## Calculated maximum atomic spin moment, volume per atom and band gap on the k-point mesh for crystals that contain antimony

For 10 crystals that contain antimony, the maximum atomic spin moment, volume per atom and band gap on the k-point mesh given here come from PBE+U calculations run in VASP. Gaps under 0.1 eV are given as zero. Values of mean atomic mass come from the chemical formula rather than from the calculations.

```
crystal              max. spin moment of an atom (μB)  volume per atom (Å³)  mean atomic mass (u)  gap on the k-point mesh (eV)
Eu12Rh5Sb (Immm)                                 6.81                 30.53                 136.7                          0.00
Ca3Gd2In2Sb6 (Pbam)                              6.94                 30.34                 107.3                          0.00
LiEuSb (Pnma)                                    6.74                 26.98                  93.6                          0.26
GdAu2Sb2 (P2_1/m)                                6.90                 25.22                 158.9                          0.00
Cs2V2Sb2O7 (P-3m1)                               1.83                 22.52                  55.6                          1.99
Ba5V2SbO10 (Cm)                                  1.82                 16.98                  59.5                          1.17
CoAgSbF6 (P4_2nm)                                2.79                 15.75                  44.7                          2.79
Sr5V2SbO10 (Cm)                                  1.78                 14.92                  45.7                          0.84
NaCrSbO4 (P4_322)                                3.72                 12.78                  37.2                          0.83
Li2Fe3SbO8 (Cc)                                  4.29                 10.82                  30.8                          2.18
```

Where the band gap on the k-point mesh is larger, the mean atomic mass is mostly lower. The tendency does not hold for Cs2V2Sb2O7 and NaCrSbO4. With a larger band gap on the k-point mesh (1.99 eV against 0.83 eV), Cs2V2Sb2O7 still has a higher mean atomic mass (55.6 u against 37.2 u).